# Table of gap between filled and empty levels and maximum atomic spin moment for point defects in crystals that contain sulfur

For 9 point defects in crystals that contain sulfur, the gap between filled and empty levels and maximum atomic spin moment were calculated with HSE06 using VASP. The values are given below. Geometries were taken from a previous relaxation with PBEsol.

```json
[
  {"crystal": "Mg3Se2S", "crystal structure": "Imm2", "defect": "In-doped, cell of 30 atoms", "gap between filled and empty levels (eV)": 0.16, "max. spin moment of an atom (μB)": 0.21},
  {"crystal": "ZnS", "crystal structure": "P6_3mc", "defect": "H interstitial, cell of 33 atoms", "gap between filled and empty levels (eV)": 1.09, "max. spin moment of an atom (μB)": 0.24},
  {"crystal": "K2MnS2", "crystal structure": "Ibam", "defect": "25% Ba", "gap between filled and empty levels (eV)": 0.76, "max. spin moment of an atom (μB)": 4.06},
  {"crystal": "KCrAs2S7", "crystal structure": "C2", "defect": "Te-doped, cell of 33 atoms", "gap between filled and empty levels (eV)": 2.03, "max. spin moment of an atom (μB)": 2.95},
  {"crystal": "CsMo3S3", "crystal structure": "P6_3/m", "defect": "Sb-doped, cell of 28 atoms", "gap between filled and empty levels (eV)": 0.58, "max. spin moment of an atom (μB)": 0.27},
  {"crystal": "GeSnS4", "crystal structure": "–", "defect": "25% Al, sheet", "gap between filled and empty levels (eV)": 0.26, "max. spin moment of an atom (μB)": 0.07},
  {"crystal": "Li3BS3", "crystal structure": "Pnma", "defect": "Be-doped, cell of 28 atoms", "gap between filled and empty levels (eV)": 0.03, "max. spin moment of an atom (μB)": 0.19},
  {"crystal": "Cs2MnS2", "crystal structure": "Ibam", "defect": "25% P", "gap between filled and empty levels (eV)": 0.51, "max. spin moment of an atom (μB)": 4.25},
  {"crystal": "Sb4Se5S", "crystal structure": "–", "defect": "Se vacancy (site 1 of 3), sheet, cell of 19 atoms", "gap between filled and empty levels (eV)": 0.07, "max. spin moment of an atom (μB)": 0.00}
]
```

Of all entries, Cs2MnS2 with 25% P has the largest maximum atomic spin moment, at 4.25 μB, while the Se vacancy in Sb4Se5S has the smallest maximum atomic spin moment, at 0.00 μB. Where a crystal has a larger maximum atomic spin moment than another, its gap between filled and empty levels is in most cases larger as well. Exceptions exist, such as Cs2MnS2 with 25% P compared with the H interstitial in ZnS. The maximum atomic spin moment of Cs2MnS2 with 25% P (4.25 μB) is larger than that of the H interstitial in ZnS (0.24 μB), but its gap between filled and empty levels (0.51 eV) is smaller than 1.09 eV.